Calculated minimum direct gap and surface energy: films that contain aluminium

The table below collects the minimum direct gap and surface energy for 10 films that contain aluminium, computed with PBE in CP2K 2026.2.

\begin{tabular}{lrrrr}
\hline
crystal & crystal structure & film & minimum direct gap (eV) & surface energy (J/m²) \\
\hline
Al2In3As4P(010) & Cm & 4.2 Å & 1.92 & 0.454 \\
Al2GaSb3(010) & Imm2 & 13.2 Å & 1.04 & 0.569 \\
Al3As2N(100) & I-4m2 & 9.4 Å & 0.48 & 0.555 \\
AlGaO3(11-20) & R3c & 7.4 Å & 2.12 & 1.566 \\
Al2O3(0001) & R-3c & 6.5 Å & 5.16 & 1.491 \\
GaAlN2(100) & Pmn2\_1 & 6.3 Å & 2.24 & 1.908 \\
AlBiO3(001) & C2/m & 13.5 Å & 1.67 & 0.432 \\
GaAlP2(100) & P-4m2 & 13.6 Å & 1.45 & 0.853 \\
AlP(110) & zinc blende & 11.7 Å & 1.72 & 0.929 \\
Al2CS(11-20) & P3m1 & 3.5 Å & 2.16 & 0.936 \\
\hline
\end{tabular}

Most of the time, the crystal with the larger minimum direct gap is also the one with the higher surface energy. Take Al2In3As4P(010) and GaAlP2(100), though. The minimum direct gap of Al2In3As4P(010) is larger, 1.92 eV to 1.45 eV, but its surface energy, at 0.454 J/m², is lower than the 0.853 J/m² of GaAlP2(100). Of all the crystals here, GaAlN2(100) gives the highest surface energy, 1.908 J/m², and AlBiO3(001) the lowest surface energy, 0.432 J/m². In minimum direct gap, AlGaO3(11-20) and Al2CS(11-20) are almost level, 2.12 eV against 2.16 eV. In surface energy they are clearly apart, 1.566 J/m² against 0.936 J/m².